Calculated mean nearest-neighbour distance, density and linear thermal expansion coefficient at 300 K of crystals of space group P4/mmm that contain rhodium

Here are the mean nearest-neighbour distance, density and linear thermal expansion coefficient at 300 K of 8 crystals of space group P4/mmm that contain rhodium, as obtained from PBEsol calculations with VASP.

```
crystal  mean nearest-neighbour distance (Å)  density (g/cm³)  linear thermal expansion at 300 K (×10⁻⁶/K)
Al2CuRh                               2.5675             7.01                                        12.43
ScAlRh2                               2.6663             7.91                                         8.90
VRh                                   2.6306             9.68                                         8.94
NbRh                                  2.7684            10.62                                         8.09
TaCo2Rh                               2.5982            13.34                                         7.69
TaRh                                  2.7705            15.32                                         7.71
TaRh2Ir                               2.7228            16.72                                         6.59
RhIr                                  2.6888            17.79                                         6.78
```

There is a tendency for the linear thermal expansion coefficient at 300 K to be smaller where the density is higher. VRh and ScAlRh2 go against this: the density of VRh is higher (9.68 g/cm³ against 7.91 g/cm³), yet its linear thermal expansion coefficient at 300 K is larger (8.94 ×10⁻⁶/K against 8.90 ×10⁻⁶/K). The extremes of the linear thermal expansion coefficient at 300 K are Al2CuRh at 12.43 ×10⁻⁶/K and TaRh2Ir at 6.59 ×10⁻⁶/K.